Computed maximum atomic spin moment, density of states near the Fermi level and degree of spin polarisation near the Fermi level across crystals that contain oxygen

Calculations with PBEsol in SIESTA 5.4.2 give the maximum atomic spin moment, density of states near the Fermi level and degree of spin polarisation near the Fermi level shown here. The set holds 15 crystals that contain oxygen. The structures were relaxed beforehand with LDA, a different method.

```
crystal,structure,max. spin moment of an atom (μB),DOS within 0.2 eV of the Fermi level (states/eV per atom),degree of spin polarisation (%)
TiCrIn2O6,P-6m2,2.925,0.2,31.90
TiIn2FeO6,P-6m2,3.788,0.3,33.78
SrCaVO4,I4mm,0.713,0.3,81.64
TiMnIn2O6,P-6m2,3.273,0.3,12.41
TiIn2CoO6,P-6m2,1.121,0.3,61.62
La2ScFeO6,P4/mmm,2.139,0.4,75.58
Ca2FeCoO6,Fm-3m,2.561,0.4,60.34
Sr2FeCoO6,Fm-3m,2.609,0.4,62.64
HfTiNbO6,P3m1,0.495,0.4,94.20
TiVO4,Cmmm,0.888,0.4,97.05
Ba2FeCoO6,Fm-3m,2.617,0.5,58.70
Sr2RuSnO6,I4/m,1.311,0.5,99.33
FeCoPb2O6,Fm-3m,2.580,0.6,9.80
NbVO4,I-4m2,1.569,0.6,89.80
TiNbO4,P-4m2,0.453,0.7,81.56
```

Sr2RuSnO6 has the highest degree of spin polarisation near the Fermi level in the table, at 99.33 %. FeCoPb2O6 has the lowest degree of spin polarisation near the Fermi level, at 9.80 %. Crystals with a larger maximum atomic spin moment mostly have a lower degree of spin polarisation near the Fermi level. The trend is not strict.

Sr2RuSnO6 goes against this. Its maximum atomic spin moment is larger than that of TiNbO4, 1.311 μB against 0.453 μB. Yet its degree of spin polarisation near the Fermi level is higher: 99.33 % against 81.56 %. The 4 crystals that contain indium have a mean degree of spin polarisation near the Fermi level of 34.93 %. The others average 73.69 %.